Below are 9 films that contain oxygen with their surface energy, ionisation energy, electron affinity and mean nearest-neighbour distance, each calculated with PBE using Quantum ESPRESSO 7.5.

```
crystal        crystal structure    film  surface energy (J/m²)  ionisation energy (eV)  electron affinity (eV)  mean nearest-neighbour distance (Å)
SiO2(001)               P4_12_12  12.4 Å                  1.889                   8.110                    4.38                                 1.60
AlPO4(100)                   I-4   7.6 Å                  1.098                   8.379                    4.70                                 1.59
ZrO2(100)                 Pca2_1   5.3 Å                  1.004                   7.271                    3.50                                 2.02
AlBiO3(11-20)                R3c   5.4 Å                  0.720                   5.087                    2.64                                 1.90
AlGaO3(100)                 C2/m  15.7 Å                  0.612                   6.894                    4.22                                 1.85
ZnBeO2(11-20)               P3m1   7.4 Å                  0.487                   6.005                    3.54                                 1.69
CaWO4(001)                I4_1/a   8.6 Å                  0.408                   7.630                    3.64                                 1.90
MgV2O6(010)                 C2/m   6.9 Å                  0.351                   7.528                    4.68                                 1.73
Na2HgO2(110)              I4/mmm   4.9 Å                  0.221                   4.732                    2.69                                 2.13
```

The electron affinity spans from 2.64 eV for AlBiO3(11-20) to 4.70 eV for AlPO4(100). Crystals with a larger electron affinity mostly have a higher ionisation energy as well, though the trend is not strict. The trend does not hold for AlGaO3(100) and ZrO2(100). With 4.22 eV against 3.50 eV, AlGaO3(100) has the larger electron affinity, and still its ionisation energy, at 6.894 eV, is lower than that of ZrO2(100), at 7.271 eV.